For 9 crystals of three elements, the elastic constant C33 and effective electron mass were computed with LDA in SIESTA 5.4.2, and the results appear in the table.

```
crystal,structure,C33 (GPa),electron mass (mₑ)
ZnSiN2,R3m,402.02,0.45
GaInN2,P3m1,318.28,0.07
KNbO3,R3m,298.83,0.46
ZnSnO2,I4mm,164.17,0.24
NaBiO3,R3c,140.77,0.51
MgZnSe2,R3m,103.67,0.13
AgGaS2,I-42d,87.98,0.14
Cd2TeSe,P-4m2,64.60,0.05
Sc2Te2Se,R3m,55.47,0.45
```

In this table, the effective electron mass and the elastic constant C33 showed no clear relation to each other. For the 3 crystals that contain oxygen, the average effective electron mass was 0.40 mₑ. The remaining crystals averaged 0.21 mₑ.